**Crystals that contain bromine: effective electron mass and band gap**

Using LDA in GPAW 26.7.0, I worked out the effective electron mass and band gap for 13 crystals that contain bromine, and these calculated values make up the table below. Prior to the calculations reported here, each structure was relaxed with PBEsol. It should be said that the mean atomic mass is taken from the formula and is not an output of the calculations.

```
crystal                     electron mass (mₑ)  band gap (eV)  mean atomic mass (u)
TlPbBr3 (cubic perovskite)                0.58          1.215                   130
Cs2AgBiBr6 (Fm-3m)                        0.27          1.008                   106
MgPb2Br6 (P-31m)                          0.33          1.994                   102
MgSnPbBr6 (P312)                          0.33          1.642                    92
MgSn2Br6 (P-31m)                          0.32          1.491                    82
K2PdBr4 (P4/mmm)                          0.70          1.079                    72
K2PdBr3Cl (Amm2)                          0.73          1.121                    66
Na6CdBr8 (Fm-3m)                          0.36          3.153                    59
Ca2AsBr (P3m1)                            0.26          1.637                    59
Ca6As3Br2Cl (P31m)                        0.28          1.602                    55
K2PdBrCl3 (Amm2)                          0.84          1.267                    53
Ca6As3BrCl2 (P31m)                        0.29          1.567                    51
Rb2IBrO6 (R3m)                            0.58          2.999                    47
```

Looking at the effective electron mass, the two ends of the range are K2PdBrCl3 at 0.84 mₑ and Ca2AsBr at 0.26 mₑ. I could not find a clear connection between the band gap and the effective electron mass in these results. For the 3 crystals that contain potassium, the average effective electron mass comes to 0.76 mₑ, against 0.36 mₑ for the remaining crystals.

Band gaps calculated with LDA are usually smaller than measured ones.